Computed elastic constant C11 and minimum optical phonon frequency across crystals that contain indium

This section collects elastic constant C11 and minimum optical phonon frequency for 10 crystals that contain indium. The values are results of SevenNet-0 calculations carried out with SevenNet 0.13.0. Note on the table: the mean atomic mass follows from the formula and is not an output of the calculations.

| crystal | structure | mean atomic mass (u) | C11 (GPa) | min. optical phonon at Γ (cm⁻¹) |
|---|---|---|---|---|
| InBP2 | P-4m2 | 47 | 110.2 | 133.1 |
| ZnIn4CdO8 | F-43m | 55 | 171.1 | 69.5 |
| Ba2InAgO4 | P4/mmm | 70 | 126.2 | 50.2 |
| In6AsP5 | P-4m2 | 77 | 97.8 | 39.5 |
| La4InSi4Sn | P4/m | 90 | 69.7 | 49.0 |
| GaIn2BiSe6 | R3 | 98 | 66.4 | 26.2 |
| AlGa3In2Sb6 | P3m1 | 100 | 56.5 | 22.3 |
| In3TlAs4 | P3m1 | 106 | 61.7 | 27.7 |
| InNiAu | P6_3/mmc | 123 | 39.7 | -35.7 |
| InAuBi | P4/nmm | 174 | 61.8 | 34.7 |

The highest elastic constant C11 in the table belongs to ZnIn4CdO8, at 171.1 GPa, and the lowest to InNiAu, at 39.7 GPa. There is a general tendency for the minimum optical phonon frequency to be higher in crystals whose elastic constant C11 is higher. An exception is found in ZnIn4CdO8 and InBP2. The elastic constant C11 is 171.1 GPa for ZnIn4CdO8 and 110.2 GPa for InBP2, so ZnIn4CdO8 has the higher elastic constant C11, while its minimum optical phonon frequency, 69.5 cm⁻¹, is lower than that of InBP2, 133.1 cm⁻¹. Imaginary phonon frequencies are reported here as negative values. If the table contains any, the structure in this form is not stable.